# Table of densities: crystals of two elements

For this sheet I ran MEAM calculations in LAMMPS 22 Jul 2025 on 13 crystals of two elements. The table gives the resulting densities. I obtained the mean atomic mass from the formula of each crystal, not from the calculations.

\begin{tabular}{lrr}
\hline
crystal & density (g/cm³) & mean atomic mass (u) \\
\hline
PtMo (Pmma) & 16.3 & 145.52 \\
FePt (P4/mmm) & 15.8 & 125.46 \\
ZrAg (R-3m) & 8.1 & 99.55 \\
Ti3Pt (Pm-3n) & 8.5 & 84.67 \\
CoPd (NiAs type) & 10.4 & 82.68 \\
ZrCu (P4/nmm) & 7.5 & 77.39 \\
Al3Pd5 (Pbam) & 9.4 & 76.63 \\
CoCu2 (P-3m1) & 8.8 & 62.01 \\
Co3Ni2 (C2/m) & 8.9 & 58.84 \\
Nb4C3 (R-3m) & 7.5 & 58.24 \\
MnNi (P4/mmm) & 8.1 & 56.82 \\
TiV (Cmmm) & 5.2 & 49.40 \\
AlCo (P2\_13) & 5.9 & 42.96 \\
\hline
\end{tabular}

The density is highest for PtMo, with 16.3 g/cm³, and lowest for TiV, with 5.2 g/cm³. In most cases, the crystal with the higher density also has the higher mean atomic mass. Not every pair follows this. For Al3Pd5 the density is 9.4 g/cm³ and for ZrAg it is 8.1 g/cm³, so Al3Pd5 has the higher density, yet the mean atomic mass of Al3Pd5, 76.63 u, is lower than that of ZrAg, 99.55 u. Although the atoms of ZrAg are heavier, ZrAg is the less dense of the two. The reason is its larger volume per atom, 20.3 Å³ compared with 13.5 Å³ for Al3Pd5. The mean density is 13.5 g/cm³ among the 3 crystals that contain platinum and 8.0 g/cm³ among the others.